Each of the 9 crystals that contain ruthenium below was calculated with PBE in VASP 6.6.1, and the table gives the resulting density and basal-plane product of resistivity and mean free path.

| crystal | structure | density (g/cm³) | basal-plane product of resistivity and mean free path (×10⁻¹⁶ Ω m²) |
|---|---|---|---|
| IrRu | P4/nmm | 17.210 | 4.0 |
| RuRe | P-6m2 | 16.604 | 6.4 |
| PtRu2 | CdI2 type | 15.241 | 3.9 |
| PtRu4 | I4/mmm | 14.035 | 4.4 |
| HfRu2Ge | P4/mmm | 12.133 | 22.3 |
| NiAgRu2 | P4mm | 10.843 | 5.5 |
| Ru2SiGe | P4/mmm | 9.424 | 14.1 |
| Al3Ru2 | I4/mmm | 6.807 | 13.8 |
| LaRuSi3 | I4mm | 5.909 | 20.8 |

No crystal here has a basal-plane product of resistivity and mean free path above that of HfRu2Ge, which is 22.3 ×10⁻¹⁶ Ω m², and none has one below that of PtRu2, which is 3.9 ×10⁻¹⁶ Ω m². Sorting by density roughly sorts by basal-plane product of resistivity and mean free path as well, but in the opposite direction. HfRu2Ge and Al3Ru2 go the other way. Although the density of HfRu2Ge is higher (12.133 g/cm³ versus 6.807 g/cm³), its basal-plane product of resistivity and mean free path of 22.3 ×10⁻¹⁶ Ω m² is larger than the 13.8 ×10⁻¹⁶ Ω m² found for Al3Ru2.